# Calculated birefringence, static permittivity and minimum optical phonon frequency of crystals of space group P6_3/m

The birefringence, static permittivity and minimum optical phonon frequency of 6 crystals of space group P6_3/m were computed with r2SCAN in the unnamed plane-wave code. The table collects the results.

```json
[
  {"crystal": "AcI3", "birefringence, extraordinary less ordinary index": 0.0838, "static relative permittivity": 9.1, "min. optical phonon at Γ (cm⁻¹)": 50},
  {"crystal": "AcBr3", "birefringence, extraordinary less ordinary index": 0.0717, "static relative permittivity": 8.4, "min. optical phonon at Γ (cm⁻¹)": 57},
  {"crystal": "Si3N4", "birefringence, extraordinary less ordinary index": 0.0199, "static relative permittivity": 7.7, "min. optical phonon at Γ (cm⁻¹)": 185},
  {"crystal": "AcCl3", "birefringence, extraordinary less ordinary index": 0.0647, "static relative permittivity": 7.9, "min. optical phonon at Γ (cm⁻¹)": 64},
  {"crystal": "Ge3N4", "birefringence, extraordinary less ordinary index": 0.0320, "static relative permittivity": 9.3, "min. optical phonon at Γ (cm⁻¹)": 113},
  {"crystal": "Ba4Ta2O9", "birefringence, extraordinary less ordinary index": -0.1035, "static relative permittivity": 17.0, "min. optical phonon at Γ (cm⁻¹)": 38}
]
```

The minimum optical phonon frequency tends to be lower in crystals whose static permittivity is higher. For Ge3N4 and AcBr3 the order is not as expected. Ge3N4 has a higher static permittivity (9.3 against 8.4) and a higher minimum optical phonon frequency (113 cm⁻¹ against 57 cm⁻¹). At 185 cm⁻¹, the minimum optical phonon frequency of Si3N4 is the highest in the set. The minimum optical phonon frequency of Ba4Ta2O9 is the lowest, at 38 cm⁻¹. In the series AcCl3 64 cm⁻¹, AcBr3 57 cm⁻¹, AcI3 50 cm⁻¹, the minimum optical phonon frequency decreases at every step.